Crystals that contain niobium compared by minimum direct gaps

The table below lists the minimum direct gaps of 11 crystals that contain niobium, as calculated with PBE+D2 in Quantum ESPRESSO. The structures used here are those obtained from a previous relaxation with PBE. Unlike the other quantities, the mean atomic mass is not calculated but derived from the chemical formula.

| crystal | structure | mean atomic mass (u) | minimum direct gap (eV) |
|---|---|---|---|
| NaLiNb2Se6 | R3 | 69 | 0.7 |
| NbCuO3 | R-3 | 41 | 1.2 |
| NbCuO3 | R3c | 41 | 0.9 |
| NbCuO3 | R-3c | 41 | 0.4 |
| NbCuO3 | C2/m | 41 | 1.1 |
| NaLiNb2S6 | R3 | 41 | 1.1 |
| KNbO3 | Amm2 | 36 | 3.1 |
| KNbO3 | R3m | 36 | 3.4 |
| KLiNb2O6 | R3 | 33 | 4.0 |
| NaNbO3 | R3m | 33 | 3.4 |
| NaLiNb2O6 | R3 | 31 | 3.3 |

KLiNb2O6 stands at the upper end of the range, with a minimum direct gap of 4.0 eV, and NbCuO3 (R-3c) at the lower end, with 0.4 eV. As a rule, though with some exceptions, the crystals with a higher mean atomic mass are those with a smaller minimum direct gap.

KNbO3 (R3m) departs from this trend. Its mean atomic mass is higher than that of NaLiNb2O6 (36 u against 31 u), yet its minimum direct gap is larger (3.4 eV against 3.3 eV). A mean minimum direct gap of 3.5 eV is found for the 3 crystals that contain potassium, as against 1.5 eV for the rest of the table. In the series NaLiNb2O6 3.3 eV, NaLiNb2S6 1.1 eV, NaLiNb2Se6 0.7 eV, a single element is replaced by the next one down its group, and the minimum direct gap falls at each step.